Calculations with WC in ABINIT 10.8.3 gave the band gaps shown below for 15 crystals that contain indium. The geometries used here come from an earlier relaxation with PBEsol. The mean atomic mass is not a calculated result. It follows from the chemical formula.

| crystal | structure | band gap (eV) | mean atomic mass (u) |
|---|---|---|---|
| ScGa2InO6 | P3m1 | 1.9 | 39.5 |
| ScInN2 | C2/m | 1.4 | 46.9 |
| InN | zinc blende | 0.0 | 64.4 |
| Sc2AlInO6 | Cm | 3.3 | 32.8 |
| LiInW2O8 | P2 | 3.0 | 51.5 |
| In2O3 | R-3c | 1.1 | 55.5 |
| InAlSb2 | P-4m2 | 0.4 | 96.3 |
| GaInN2 | C2/m | 0.3 | 53.1 |
| GaIn3O6 | R3 | 1.3 | 51.0 |
| AlGaIn2S5O | Cm | 0.7 | 50.3 |
| GaInCu2O4 | P-3m1 | 0.4 | 47.0 |
| In2SbP | R3m | 0.0 | 95.6 |
| AlGaIn2O6 | R3 | 2.1 | 42.2 |
| GaInSb2 | R3m | 0.0 | 107.0 |
| In2Pt | antifluorite | 0.0 | 141.6 |

LiInW2O8 and GaIn3O6 have nearly the same mean atomic mass (51.5 u and 51.0 u) but clearly different band gaps (3.0 eV and 1.3 eV). Sorting by mean atomic mass shows a tendency: a higher mean atomic mass is usually paired with a smaller band gap. The tendency does not hold for LiInW2O8 and ScInN2. Although LiInW2O8 has the higher mean atomic mass, 51.5 u against 46.9 u, its band gap of 3.0 eV is larger than the 1.4 eV of ScInN2. Averaged over the 8 crystals that contain oxygen, the band gap is 1.7 eV. Over the remaining crystals it is 0.3 eV.